**Computed band gaps of crystals of space group R-3 that contain oxygen**

We calculated the band gaps of 17 crystals of space group R-3 that contain oxygen with mBJ, using VASP 6.6.1, and the results are collected in the table. The geometry of each crystal comes from an earlier relaxation with r2SCAN. The column for mean atomic mass is determined by the formula alone, not by the calculations.

| crystal | mean atomic mass (u) | band gap (eV) |
|---|---|---|
| WSeO6 | 44.9 | 2.17 |
| WSe3O12 | 38.3 | 2.21 |
| LaPb2BiO6 | 85.8 | 2.40 |
| La2TiPbO6 | 62.9 | 2.74 |
| La2TiZnO6 | 48.7 | 3.66 |
| GaInO3 | 46.5 | 3.75 |
| CaHgC2O6 | 36.1 | 4.08 |
| La4Zr2SiO12 | 50.4 | 4.37 |
| HfTeH2O6 | 40.4 | 4.49 |
| Mg6WTeO12 | 32.5 | 4.63 |
| LiSbO3 | 35.3 | 4.87 |
| NaSbO3 | 38.5 | 4.98 |
| ScInO3 | 41.6 | 5.06 |
| LiAsO3 | 26.0 | 5.72 |
| CsAlC2O6 | 28.0 | 6.88 |
| RbAlC2O6 | 23.2 | 7.00 |
| KAlC2O6 | 18.6 | 7.08 |

On the whole, crystals with a higher mean atomic mass have a smaller band gap, though there are exceptions. One exception is La4Zr2SiO12 compared with WSe3O12. Although the mean atomic mass of La4Zr2SiO12 is higher, at 50.4 u against 38.3 u, its band gap of 4.37 eV is larger than the 2.21 eV of WSe3O12.

Whether all of these crystals can be made is not something such calculations reveal. Some of them exist only on paper.